## Calculated maximum zone-centre phonon frequency without LO shift and volume per atom of crystals of three elements

Below are 16 crystals of three elements with their maximum zone-centre phonon frequency without LO shift and volume per atom. We computed them with PET-OMat-S, using UPET. Unlike the other columns, the mean atomic mass follows directly from the formula.

| crystal | max. phonon at Γ, no LO shift (cm⁻¹) | volume per atom (Å³) | mean atomic mass (u) |
|---|---|---|---|
| TaRuW (P3m1) | 186.98 | 16.25 | 155 |
| K3NaPb8 (P3m1) | 104.15 | 35.85 | 150 |
| GaCd6Bi (R-3m) | 110.47 | 25.08 | 119 |
| NiSnTe2 (R-3m) | 166.78 | 24.32 | 108 |
| Ta2Co3Ru3 (Pmmm) | 218.01 | 13.48 | 105 |
| Ce2AsN (R-3m) | 264.16 | 20.66 | 92 |
| Ta2NbP3 (P-6) | 406.27 | 18.05 | 91 |
| Cd4Se3S (P3m1) | 257.51 | 28.94 | 90 |
| Al5BiSb4 (R3m) | 314.92 | 30.84 | 83 |
| Fe2Co3Ag3 (P4mm) | 233.54 | 13.91 | 77 |
| Mn2FeSn (Heusler) | 254.02 | 14.55 | 71 |
| Mn2GaRh (P4/mmm) | 248.31 | 14.23 | 71 |
| Al3In2As5 (R3m) | 360.48 | 25.84 | 69 |
| Si4Ge5Sn (I-4) | 386.89 | 23.25 | 59 |
| CrMo2N3 (Cmc2_1) | 623.71 | 9.54 | 48 |
| Al2GaN3 (P3m1) | 759.24 | 11.02 | 28 |

In most cases, the crystal with the higher mean atomic mass has the lower maximum zone-centre phonon frequency without LO shift. The trend fails for Ta2NbP3 and Mn2FeSn. Ta2NbP3 has the higher mean atomic mass of the two, 91 u against 71 u. Still, its maximum zone-centre phonon frequency without LO shift is higher, at 406.27 cm⁻¹ against 254.02 cm⁻¹. The same holds for Ce2AsN and Fe2Co3Ag3. Ce2AsN has a higher mean atomic mass than Fe2Co3Ag3 (92 u and 77 u). Its maximum zone-centre phonon frequency without LO shift, however, is higher (264.16 cm⁻¹ and 233.54 cm⁻¹). The highest maximum zone-centre phonon frequency without LO shift is found for Al2GaN3 (759.24 cm⁻¹), the lowest maximum zone-centre phonon frequency without LO shift for K3NaPb8 (104.15 cm⁻¹).